The density of states near the Fermi level and work function of films with (001) faces that contain gold

Using Quantum ESPRESSO and the PBEsol method, we computed the density of states near the Fermi level and work function for 13 films with (001) faces that contain gold, and the table gathers them in one place.

| crystal | crystal structure | film | DOS within 0.2 eV of the Fermi level (states/eV per atom) | work function (eV) |
|---|---|---|---|---|
| InAu3(001) | Pmmn | 10.3 Å | 0.341 | 4.7 |
| Sr4AuHgC2(001) | – | 10 Å, Hg at the surface | 1.072 | 2.9 |
| Li2Ag3Au(001) | – | 14 Å, Au at the surface | 0.284 | 4.1 |
| CuAu2(001) | C2/c | 9.1 Å | 0.291 | 5.2 |
| Cu2Au(001) | – | 11 Å, Au at the surface | 0.298 | 5.2 |
| NiAuSn(001) | – | 12 Å, Sn at the surface | 0.684 | 4.5 |
| Au4Pd(001) | C2/m | 18.0 Å | 0.348 | 5.2 |
| Cu2AuO6(001) | – | 7 Å, Cu at the surface | 1.764 | 6.8 |
| AuSn4(001) | Ccce | 6.4 Å | 0.401 | 4.1 |
| Sr2AuC(001) | – | 10 Å, Au at the surface | 0.968 | 2.9 |
| CuAuSn(001) | – | 13 Å, Sn at the surface | 0.410 | 4.6 |
| AuPt3(001) | C2/c | 4.6 Å | 1.440 | 5.8 |
| Au(001) | fcc | 6.1 Å | 0.314 | 5.3 |

The density of states near the Fermi level ranges from 0.284 states/eV per atom for Li2Ag3Au(001) up to 1.764 states/eV per atom for Cu2AuO6(001). Knowing the work function of a crystal here tells us little about its density of states near the Fermi level.